## Calculated band gaps of crystals of space group R3m

For 7 crystals of space group R3m I computed the band gaps with HSE06 in the unnamed code. The table gives the results. The calculations start from structures previously relaxed with PBE+D3(BJ). The mean atomic mass is taken from the formula and is not an output of the calculations.

```
crystal   band gap (eV)  mean atomic mass (u)
TaPC2             0.000                 58.99
Hg2BrN            0.000                123.77
Ga2TeSe           0.976                 86.50
WTeSe             1.149                130.14
GaSe              1.582                 74.35
Al2TeSe           1.597                 65.13
Sc2TeSeS          1.681                 65.71
```

The 4 crystals that contain tellurium have a mean band gap of 1.351 eV, the others one of 0.527 eV. In this table I see no clear relation between the band gap and the mean atomic mass.